Crystals that contain titanium: formation energy, density and mean nearest-neighbour distance

This table presents the formation energy, density and mean nearest-neighbour distance of 11 crystals that contain titanium. The values were computed with SevenNet-l3i5 using SevenNet 0.13.0. Unlike the other columns, the mean atomic mass is determined by the formula alone and was not calculated.

| crystal | structure | formation energy (eV/atom) | density (g/cm³) | mean atomic mass (u) | mean nearest-neighbour distance (Å) |
|---|---|---|---|---|---|
| SrCaTi2O6 | P4mm | -3.1174 | 4.346 | 31.94 | 2.03 |
| Ti3Fe5 | Im-3m | -0.3414 | 6.971 | 52.85 | 2.54 |
| TiSb2 | I4/mcm | -0.4060 | 7.378 | 97.13 | 2.91 |
| TiIrO4 | Cmmm | -1.8589 | 7.736 | 50.68 | 1.98 |
| ZrTi3Si2Ge2 | Pm | -0.7177 | 5.524 | 54.53 | 2.56 |
| ZrTiSi2O8 | I-4m2 | -2.9154 | 4.192 | 26.94 | 1.71 |
| TiO | NiAs type | -2.4565 | 5.399 | 31.93 | 2.16 |
| HfTiF6 | Fm-3m | -3.4509 | 4.015 | 42.54 | 2.03 |
| La2TiNiS6 | Fm-3m | -1.3466 | 4.716 | 57.67 | 2.50 |
| TiAl | WC type | -0.2895 | 3.736 | 37.42 | 2.87 |
| LiTi2O4 | spinel | -2.8598 | 3.646 | 23.81 | 2.02 |

A larger mean nearest-neighbour distance is usually accompanied by a higher formation energy in this table. Not every crystal fits. SrCaTi2O6 has a larger mean nearest-neighbour distance than TiIrO4 (2.03 Å against 1.98 Å), but a lower formation energy (-3.1174 eV/atom against -1.8589 eV/atom). The extremes of the formation energy in this set are TiAl, at -0.2895 eV/atom, and HfTiF6, at -3.4509 eV/atom, the former being the highest and the latter the lowest.